Calculated lattice parameter b, density of states near the Fermi level and lattice parameter a of crystals of space group Pmmm that contain boron

Calculations with PBE in VASP provided the lattice parameter b, density of states near the Fermi level and lattice parameter a of 9 crystals of space group Pmmm that contain boron, which are listed in the table below.

```
crystal  b (Å)  DOS within 0.2 eV of the Fermi level (states/eV per atom)   a (Å)
AgGeB4   3.903                                                       0.28  3.0390
LiGeB4   3.641                                                       0.24  3.0474
ScNbB4   3.403                                                       0.12  3.1034
ScTaB4   3.397                                                       0.11  3.0980
ScAlB4   3.395                                                       0.24  3.0966
HfAlB4   3.395                                                       0.14  3.0931
TaAlB4   3.322                                                       0.21  3.0355
TiAlB4   3.224                                                       0.16  3.0241
Cr3AlB4  2.938                                                       0.50  2.9391
```

For most pairs of crystals, the one with the larger lattice parameter a has the lower density of states near the Fermi level. One counterexample is LiGeB4, whose lattice parameter a of 3.0474 Å is larger than that of TiAlB4 (3.0241 Å). Its density of states near the Fermi level of 0.24 states/eV per atom is nevertheless higher than the 0.16 states/eV per atom found for TiAlB4.